The band gaps of 8 crystals of space group R3m were obtained from r2SCAN+D3(BJ) calculations performed with VASP and are collected in the table. Prior to these calculations, the structures were relaxed with PBE+D3(BJ). The mean atomic mass was determined from the formula of each crystal, not from the calculations.

```
crystal   band gap (eV)  mean atomic mass (u)
Al2TeSe2            0.0                    68
In2IN               0.4                    93
In2NCl              0.7                    70
Hg2AsI              0.0                   151
AgBiAsCl            0.7                   107
GaTe                0.3                    99
ZnIn2S4             0.6                    60
In2BrN              0.8                    81
```

The mean atomic mass and the band gap appear to be unrelated within this set. The mean band gap is 0.6 eV for the 4 crystals that contain indium and 0.2 eV for those that do not.